## Density of states near the Fermi level and Fermi velocity of crystals of two elements

This table reports the density of states near the Fermi level and Fermi velocity of 9 crystals of two elements, calculated with PBE using VASP. Prior to computing the properties, each structure was relaxed with LDA.

| crystal | DOS within 0.2 eV of the Fermi level (states/eV per atom) | mean Fermi velocity (×10⁵ m/s) |
|---|---|---|
| MnFe3 (P4/mmm) | 1.0 | 2.6 |
| CoW3 (Fm-3m) | 1.0 | 2.7 |
| TiW3 (P2/m) | 0.9 | 4.3 |
| AlW3 (Fm-3m) | 0.8 | 4.9 |
| W3Mo (Fm-3m) | 0.5 | 5.3 |
| WN (WC type) | 0.5 | 7.4 |
| ZnPd (R-3m) | 0.4 | 8.2 |
| AuSn (NiAs type) | 0.3 | 11.4 |
| ZnAg3 (C2/m) | 0.2 | 12.0 |

Crystals with a higher Fermi velocity tend to have a lower density of states near the Fermi level.